**Point defects in crystals that contain phosphorus: defect formation energy and density of states near the Fermi level**

We consider 12 point defects in crystals that contain phosphorus. Their defect formation energy and density of states near the Fermi level were calculated with Quantum ESPRESSO 7.5 at the PBEsol level and are listed below.

| crystal | crystal structure | defect | defect formation energy (eV) | DOS within 0.4 eV of the Fermi level (states/eV per atom) |
|---|---|---|---|---|
| WMoAsP3 | Cm | As-on-Mo antisite, cell of 36 atoms | 3.68 | 0.21 |
| GaBAsP | P3m1 | Ga interstitial, cell of 37 atoms | 1.98 | 0.13 |
| Al2PN | R-3m | P-on-Al antisite, cell of 28 atoms | 0.36 | 0.19 |
| AlIn2P3 | P-3m1 | P vacancy (next to 3 Al and 3 In), cell of 23 atoms | 0.47 | 0.31 |
| KSrNbPO6 | F-43m | Sr vacancy, cell of 39 atoms | 2.32 | 0.29 |
| MoP | WC type | Mo vacancy, cell of 35 atoms | 0.91 | 0.40 |
| Ga3PN2 | P3m1 | N vacancy (site 1 of 4), cell of 35 atoms | 1.93 | 0.14 |
| Ti5P4C | R-3m | Ti vacancy (site 3 of 3), cell of 29 atoms | 4.44 | 0.46 |
| RbTiPBr2 | P-6m2 | Cu interstitial, cell of 36 atoms | -0.34 | 0.31 |
| ZrZn4As2P2 | P4/mmm | P-on-Zn antisite, cell of 36 atoms | 1.02 | 0.22 |
| Ga2PN | P3m1 | N interstitial, cell of 37 atoms | 1.92 | 0.15 |
| TaNbAsP | Imm2 | As-on-Ta antisite, cell of 36 atoms | 3.68 | 0.31 |

The density of states near the Fermi level ranges from 0.13 states/eV per atom for the Ga interstitial in GaBAsP to 0.46 states/eV per atom for the Ti vacancy in Ti5P4C. For this set, the density of states near the Fermi level and the defect formation energy appear to be unrelated. A mean density of states near the Fermi level of 0.14 states/eV per atom is found for the 3 crystals that contain gallium, compared with 0.30 states/eV per atom for the rest.